Calculated Young's modulus, bulk modulus and lattice parameter a of 10 crystals of space group P31m that contain nitrogen. Method PET-MAD-S 1.6, program UPET 0.3.1.

| crystal | Young's modulus (GPa) | bulk modulus (GPa) | a (Å) |
|---|---|---|---|
| ScIn5N6 | 140.21 | 135.5 | 6.1401 |
| Al2Ga3InP3N3 | 160.28 | 115.8 | 6.1110 |
| Ga2InB3P3N3 | 229.97 | 153.8 | 5.6339 |
| Al9GaIn2N12 | 267.91 | 186.6 | 5.5144 |
| TaNb2V3N6 | 122.65 | 231.5 | 5.4194 |
| Ta2NbV3N6 | 129.41 | 237.2 | 5.4055 |
| TaNbN | 257.05 | 228.7 | 5.3173 |
| Al3Ga2BN6 | 339.51 | 206.8 | 5.2750 |
| Al2InB3N6 | 214.75 | 235.7 | 5.0706 |
| InB5N6 | 572.13 | 333.6 | 4.7295 |

Of all entries, InB5N6 has the highest bulk modulus and Al2Ga3InP3N3 the lowest bulk modulus, with 333.6 GPa and 115.8 GPa. Mostly, a crystal with a higher bulk modulus has a smaller lattice parameter a. For TaNb2V3N6 the bulk modulus is higher than for Al3Ga2BN6 (231.5 GPa, 206.8 GPa), but the lattice parameter a is larger (5.4194 Å, 5.2750 Å). For the 4 crystals that contain gallium, the mean bulk modulus is 165.8 GPa, compared with 233.7 GPa for the rest.

Whether each of these crystals can be made is not shown by such calculations, and some are known only on paper.